### Selected films with (110) faces: calculated mean nearest-neighbour distance and surface energy

For each of 13 films with (110) faces, the table gives the mean nearest-neighbour distance and surface energy as calculated with SevenNet-0 in SevenNet.

```json
[
  {"crystal": "Ru(110)", "crystal structure": "fcc", "film": "8.1 Å", "mean nearest-neighbour distance (Å)": 2.527, "surface energy (J/m²)": 3.1},
  {"crystal": "BP(110)", "crystal structure": "zinc blende", "film": "9.6 Å", "mean nearest-neighbour distance (Å)": 1.922, "surface energy (J/m²)": 1.3},
  {"crystal": "Co(110)", "crystal structure": "fcc", "film": "12.4 Å", "mean nearest-neighbour distance (Å)": 2.454, "surface energy (J/m²)": 2.3},
  {"crystal": "HgTe(110)", "crystal structure": "zinc blende", "film": "9.4 Å", "mean nearest-neighbour distance (Å)": 2.782, "surface energy (J/m²)": 0.1},
  {"crystal": "ScAlCdAg(110)", "crystal structure": "F-43m", "film": "9.4 Å", "mean nearest-neighbour distance (Å)": 2.891, "surface energy (J/m²)": 0.9},
  {"crystal": "Li2S(110)", "crystal structure": "antifluorite", "film": "10.1 Å", "mean nearest-neighbour distance (Å)": 2.425, "surface energy (J/m²)": 0.4},
  {"crystal": "TiCo(110)", "crystal structure": "CsCl type", "film": "4.2 Å", "mean nearest-neighbour distance (Å)": 2.411, "surface energy (J/m²)": 1.5},
  {"crystal": "Sc3Al2N5(110)", "crystal structure": "I4/mmm", "film": "4.3 Å", "mean nearest-neighbour distance (Å)": 2.057, "surface energy (J/m²)": 0.9},
  {"crystal": "MgNi2Sn(110)", "crystal structure": "Heusler", "film": "12.9 Å", "mean nearest-neighbour distance (Å)": 2.595, "surface energy (J/m²)": 0.8},
  {"crystal": "MgGeP2(110)", "crystal structure": "I-42d", "film": "4.1 Å", "mean nearest-neighbour distance (Å)": 2.333, "surface energy (J/m²)": 0.5},
  {"crystal": "Co3NiB2(110)", "crystal structure": "Fmm2", "film": "3.6 Å", "mean nearest-neighbour distance (Å)": 1.985, "surface energy (J/m²)": 2.1},
  {"crystal": "AlFeCo2(110)", "crystal structure": "Heusler", "film": "8.0 Å", "mean nearest-neighbour distance (Å)": 2.426, "surface energy (J/m²)": 2.3},
  {"crystal": "Nb(110)", "crystal structure": "bcc", "film": "14.0 Å", "mean nearest-neighbour distance (Å)": 2.804, "surface energy (J/m²)": 2.4}
]
```

Within this set, the mean nearest-neighbour distance gives no useful indication of the surface energy.